## Computed minimum direct gap and lattice parameter a of some crystals with the zinc-blende structure

The table below lists the minimum direct gap and lattice parameter a of 9 crystals with the zinc-blende structure, as calculated with PBE+rVV10L in VASP 6.6.1.

| crystal | minimum direct gap (eV) | a (Å) |
|---|---|---|
| GaAs | 0.23 | 5.723 |
| AlAs | 1.79 | 5.716 |
| SiGe | 1.36 | 5.599 |
| GaP | 1.65 | 5.483 |
| SnC | 0.61 | 5.084 |
| BP | 3.39 | 4.539 |
| GaN | 1.56 | 4.535 |
| SiC | 4.50 | 4.374 |
| BN | 8.79 | 3.621 |

On the whole, the lattice parameter a is smaller where the minimum direct gap is larger, though the tendency is not without exceptions. Compare AlAs with SnC. The minimum direct gap of AlAs is 1.79 eV, that of SnC 0.61 eV, and yet the lattice parameter a of AlAs (5.716 Å) is larger than that of SnC (5.084 Å). The largest lattice parameter a in the table belongs to GaAs, at 5.723 Å, and the smallest to BN, at 3.621 Å.